# Data set: maximum atomic spin moment, maximum gap near the Fermi level and substitution energy of silver-doped crystals that contain oxygen

The table below collects the maximum atomic spin moment, maximum gap near the Fermi level and substitution energy for 11 silver-doped crystals that contain oxygen. Every value comes from an r2SCAN calculation carried out in VASP 6.6.1.

```
crystal,crystal structure,defect,max. spin moment of an atom (μB),max. gap near the Fermi level (eV),substitution energy (eV)
Na3BiO4,P2/c,"Ag-doped, cell of 32 atoms",0.019,2.09,3.0
Mg3Zn5O8,Cm,"Ag-doped, cell of 32 atoms",0.312,1.35,4.2
MgZn2CdO4,Amm2,"Ag-doped, cell of 32 atoms",0.321,0.63,2.7
MgZnO2,Pmc2_1,"Ag-doped, cell of 32 atoms",0.336,1.68,6.8
Zn2SiSnO6,R3,"Ag-doped, cell of 40 atoms",0.425,2.01,4.0
Mg4ZnO5,R-3m,"Ag-doped, cell of 40 atoms",0.427,2.63,4.1
MgScGaO4,R3m,"Ag-doped, cell of 28 atoms",0.430,1.85,6.9
MgO,rock salt,"Ag-doped, cell of 32 atoms",0.434,3.55,7.2
MgMoO4,C2/m,"Ag-doped, cell of 24 atoms",0.495,2.53,6.9
CaSO4,Cmcm,"Ag-doped, cell of 48 atoms",0.510,5.61,8.8
LaAlO3,R-3c,"Ag-doped, cell of 40 atoms",0.800,3.00,10.3
```

The substitution energies and maximum atomic spin moments in the table broadly rise together, so that a crystal with a higher substitution energy usually also has a larger maximum atomic spin moment. Set against Ag-doped Zn2SiSnO6, Ag-doped Mg3Zn5O8 breaks the pattern: with 4.2 eV its substitution energy is higher than the 4.0 eV of Ag-doped Zn2SiSnO6, but with 0.312 μB its maximum atomic spin moment is smaller than the 0.425 μB of Ag-doped Zn2SiSnO6.

The crystals Ag-doped MgZnO2 and Ag-doped Mg4ZnO5 likewise depart from the tendency. Although Ag-doped MgZnO2 has the higher substitution energy of the two, 6.8 eV against 4.1 eV for Ag-doped Mg4ZnO5, it shows the smaller maximum atomic spin moment, 0.336 μB against 0.427 μB. The maximum atomic spin moment is largest for Ag-doped LaAlO3, with 0.800 μB, and smallest for Ag-doped Na3BiO4, with 0.019 μB. Defect energies in this data set are for neutral defects, with atoms exchanged with the pure elements.